# Crystals of space group R3m that contain phosphorus: density, elastic constant C13 and shear modulus

The calculations cover 11 crystals of space group R3m that contain phosphorus. They were run with PET-OMat-S in UPET 0.3.1. The table collects the resulting density, elastic constant C13 and shear modulus.

| crystal | density (g/cm³) | C13 (GPa) | shear modulus (GPa) |
|---|---|---|---|
| Ga2In5As3P4 | 4.81 | 31 | 30.0 |
| GaInAsP | 4.80 | 28 | 33.7 |
| AlIn4As3P2 | 4.74 | 29 | 29.2 |
| Ga5Sb2P3 | 4.66 | 31 | 33.6 |
| Ga3In4AsP6 | 4.50 | 32 | 34.7 |
| Al3In2Sb4P | 4.50 | 26 | 22.9 |
| Ga3In2P5 | 4.27 | 34 | 38.9 |
| BeGeAsP | 4.11 | 32 | 47.9 |
| Al3Ga2As2P3 | 3.51 | 34 | 44.1 |
| GaAlP2 | 3.16 | 37 | 48.7 |
| Al2AsP | 2.99 | 37 | 42.8 |

The mean elastic constant C13 is 30 GPa for the 6 crystals that contain indium. It is 34 GPa for the others. Crystals with a higher shear modulus mostly have a higher elastic constant C13 as well. This is a tendency, not a strict rule. GaInAsP and Ga2In5As3P4 do not fit the tendency. GaInAsP has a higher shear modulus (33.7 GPa, against 30.0 GPa for Ga2In5As3P4). Its elastic constant C13 is lower all the same (28 GPa, against 31 GPa).